## Elastic constant C44 and maximum zone-centre phonon frequency without LO shift across crystals of space group R32 that contain aluminium, computed values

The values in the table are computed ones: the elastic constant C44 and maximum zone-centre phonon frequency without LO shift of 10 crystals of space group R32 that contain aluminium, from PBEsol runs in the unnamed plane-wave code.

| crystal | C44 (GPa) | max. phonon at Γ, no LO shift (cm⁻¹) |
|---|---|---|
| AlInO3 | 82 | 667 |
| YAlO3 | 75 | 695 |
| Nb3Al2W3 | 118 | 323 |
| Ta3Al2W3 | 122 | 323 |
| Ti3Ta3Al2 | 73 | 307 |
| Al2W3Mo3 | 158 | 354 |
| Ti3Al2W3 | 79 | 338 |
| Al2Ru3Mo3 | 117 | 342 |
| Ti3Al2Mo3 | 67 | 337 |
| Al5Mo | 99 | 405 |

Al2W3Mo3 has the highest elastic constant C44 in the table, at 158 GPa, and Ti3Al2Mo3 has the lowest elastic constant C44, at 67 GPa. For this set of crystals there is no obvious connection between the maximum zone-centre phonon frequency without LO shift and the elastic constant C44. Of the crystals in the table, 3 contain titanium. Their mean elastic constant C44 is 73 GPa, while the others have a mean of 110 GPa.